# Computed data for point defects in crystals that contain tellurium: change in volume per atom, substitution energy and distance to the site's neighbours

All values in the table were calculated with SevenNet-0+D3(BJ) in SevenNet 0.13.0 and give the change in volume per atom, substitution energy and distance to the site's neighbours of 13 point defects in crystals that contain tellurium.

| crystal | crystal structure | defect | change in volume (%) | substitution energy (eV) | mean distance to neighbours (Å) |
|---|---|---|---|---|---|
| MoTeSe | P-6m2 | Sb-doped, cell of 24 atoms | 1.4 | 0.912 | 2.70 |
| SbTe | P-3m1 | Bi-doped, cell of 48 atoms | 0.4 | -0.243 | 3.14 |
| Mo4TeSe4S3 | Pm | As-doped, cell of 24 atoms | 0.2 | 0.884 | 2.54 |
| ZrHf3Te3Se5 | Pm | Cl-doped, cell of 24 atoms | 0.0 | -0.627 | 2.68 |
| Ga4TeSe3 | P3m1 | Zn-doped, cell of 32 atoms | 0.0 | 0.552 | 2.58 |
| Te | C2 | As-doped, +1.5% biaxial strain in the (11-20) plane, cell of 24 atoms | -0.4 | 0.198 | 2.98 |
| Sb4Te5Se | R3m | As-doped, cell of 40 atoms | -0.5 | 0.657 | 2.82 |
| Bi3Sb3Te5Se4 | P1 | P-doped, cell of 30 atoms | -1.0 | 1.313 | 2.76 |
| MgCd5TeSe5 | Cm | Zn-doped, cell of 36 atoms | -1.3 | -0.111 | 2.49 |
| Bi2Te2S | R-3m | Si-doped, cell of 35 atoms | -1.4 | 0.943 | 2.93 |
| WMoTe2S2 | P3m1 | P-doped, cell of 36 atoms | -1.7 | -0.152 | 2.47 |
| Bi3SbTe3Se3 | Cm | Ti-doped, cell of 30 atoms | -1.8 | -1.607 | 2.71 |
| Sb4Te3Se3 | P-1 | P-doped, cell of 30 atoms | -2.0 | 0.680 | 2.67 |

In this set, the substitution energy does not follow the distance to the site's neighbours in any clear way. For Sb-doped MoTeSe and Ti-doped Bi3SbTe3Se3, the distance to the site's neighbours is almost the same (2.70 Å, 2.71 Å), while the substitution energy differs clearly (0.912 eV, -1.607 eV). Among these crystals, P-doped Bi3Sb3Te5Se4 has the highest substitution energy, at 1.313 eV, and Ti-doped Bi3SbTe3Se3 the lowest substitution energy, at -1.607 eV.